**Table of elastic constant C12, minimum optical phonon frequency and elastic constant C33 for a set of crystals of space group P3m1**

For 8 crystals of space group P3m1, the elastic constant C12, minimum optical phonon frequency and elastic constant C33 have been calculated with SevenNet-0, using SevenNet. The results are collected in the table below. The mean atomic mass is included for reference. It is obtained from the formula and does not depend on the calculations.

| crystal | C12 (GPa) | mean atomic mass (u) | min. optical phonon at Γ (cm⁻¹) | C33 (GPa) |
|---|---|---|---|---|
| Mg6TeSeS4 | 37.4 | 40.1 | 30.9 | 74.3 |
| MgZn3Se4 | 42.9 | 67.0 | 40.4 | 97.9 |
| Zn3BeS4 | 54.7 | 41.7 | 60.2 | 137.4 |
| In2NiAgPd | 84.8 | 100.5 | 66.5 | 151.4 |
| Al6NiCuPt2 | 116.0 | 67.4 | 48.9 | 210.6 |
| ScAlIn2N4 | 105.9 | 44.7 | 62.0 | 222.8 |
| Co2RhMo | 225.0 | 79.2 | 52.4 | 279.0 |
| TiMoC | 118.7 | 51.9 | 210.2 | 363.3 |

Among all entries, the elastic constant C12 is highest for Co2RhMo, with 225.0 GPa, and lowest for Mg6TeSeS4, with 37.4 GPa. In general, the higher the elastic constant C33, the higher the elastic constant C12, with some exceptions. ScAlIn2N4 and Al6NiCuPt2 form an exception: the higher elastic constant C33 belongs to ScAlIn2N4 (222.8 GPa, compared with 210.6 GPa), whereas its elastic constant C12 (105.9 GPa) is lower than that of Al6NiCuPt2 (116.0 GPa).